Computed density and volume per atom of selected crystals of space group Cm that contain silicon

Using the unnamed code at the PBEsol level, we calculated the density and volume per atom of 15 crystals of space group Cm that contain silicon. The values are listed below. Note the mean atomic mass column: it comes straight from the formula rather than from the calculations.

```
crystal	density (g/cm³)	mean atomic mass (u)	volume per atom (Å³)
Hf6CoNi3Si6	10.31	92.2	14.844
Ni3Pd2Ir3Si8	9.22	74.4	13.397
Zr4Nb2SiCN4	6.61	53.9	13.545
Zr2NbSiN2	6.07	55.2	15.125
Zr4Si7Ge	5.32	52.8	16.481
Si4Ge6SnPb	5.10	72.8	23.724
SiGe7	4.97	67.1	22.424
La2SiGeO7	4.90	44.6	15.108
Sr5Mo5Si6	4.87	67.9	23.165
Si7Sn5	4.29	65.8	25.464
Sc2AlGaSiO8	4.22	26.4	10.383
Al2SiGeO7	3.84	24.2	10.494
Si6GeSn	3.42	45.0	21.831
Si8SnC3	3.39	31.6	15.495
Si5C7	2.98	18.7	10.436
```

At the top of the range for density is Hf6CoNi3Si6, with 10.31 g/cm³. At the bottom is Si5C7, with 2.98 g/cm³. If the crystals are compared in pairs, the one with the higher mean atomic mass usually also has the higher density. Sr5Mo5Si6 and Zr4Nb2SiCN4 go against this tendency. The mean atomic mass is higher for Sr5Mo5Si6 (67.9 u) than for Zr4Nb2SiCN4 (53.9 u), whereas the density of Sr5Mo5Si6, 4.87 g/cm³, is lower than that of Zr4Nb2SiCN4, 6.61 g/cm³. The heavier atoms of Sr5Mo5Si6 would on their own raise its density, but they take up more room than those of Zr4Nb2SiCN4, at 23.165 Å³ per atom compared with 13.545 Å³. As density is mean atomic mass over volume per atom, the larger volume decides the outcome. Comparing Si7Sn5 with Zr4Si7Ge gives another counter-example: the mean atomic mass of Si7Sn5 is 65.8 u and that of Zr4Si7Ge is 52.8 u, so Si7Sn5 has the higher mean atomic mass, but its density is lower, at 4.29 g/cm³ against 5.32 g/cm³. Density is the mean atomic mass divided by the volume per atom. For Si7Sn5 the mean atomic mass is higher than for Zr4Si7Ge, but the volume per atom is larger as well (25.464 Å³ against 16.481 Å³), and this is enough to make Si7Sn5 the less dense of the two.